**Log entry: bulk modulus, Poisson's ratio and shear modulus of crystals of space group I4_1/a**

I calculated the bulk modulus, Poisson's ratio and shear modulus of 6 crystals of space group I4_1/a with PET-OMat-S in UPET 0.3.1, and the table below lists the results.

```json
[
  {"crystal": "SrMn2O4", "bulk modulus (GPa)": 99, "Poisson's ratio": 0.328, "shear modulus (GPa)": 38.4},
  {"crystal": "CdNi2O4", "bulk modulus (GPa)": 128, "Poisson's ratio": 0.362, "shear modulus (GPa)": 38.8},
  {"crystal": "In4Ni", "bulk modulus (GPa)": 49, "Poisson's ratio": 0.340, "shear modulus (GPa)": 17.7},
  {"crystal": "ZrV2H4", "bulk modulus (GPa)": 162, "Poisson's ratio": 0.328, "shear modulus (GPa)": 63.0},
  {"crystal": "CaWO4", "bulk modulus (GPa)": 73, "Poisson's ratio": 0.387, "shear modulus (GPa)": 18.0},
  {"crystal": "ZnCdF4", "bulk modulus (GPa)": 74, "Poisson's ratio": 0.409, "shear modulus (GPa)": 14.3}
]
```

As a rough rule, a higher shear modulus comes with a lower Poisson's ratio in these crystals. One exception is CdNi2O4: its shear modulus is higher than that of SrMn2O4 (38.8 GPa against 38.4 GPa), yet its Poisson's ratio is higher (0.362 against 0.328).